For a first look at single layers, the table shows the mean nearest-neighbour distance and band gap of 6 of them, as calculated with r2SCAN+SOC in VASP.

```
crystal   mean nearest-neighbour distance (Å)  band gap (eV)
BN                                      1.444            5.2
GaSe                                    2.452            2.4
AlSe                                    2.449            2.3
InSe                                    2.651            1.9
ZrHfSe10                                2.544            0.2
SnTe2                                   2.956            0.0
```

There is a tendency here: a larger mean nearest-neighbour distance usually goes along with a smaller band gap. Here is one case that does not fit: the mean nearest-neighbour distance is 2.452 Å for GaSe and 2.449 Å for AlSe, while the band gap is 2.4 eV for GaSe and 2.3 eV for AlSe, so GaSe has the larger band gap of the two. The largest mean nearest-neighbour distance belongs to SnTe2 (2.956 Å), and the smallest to BN (1.444 Å).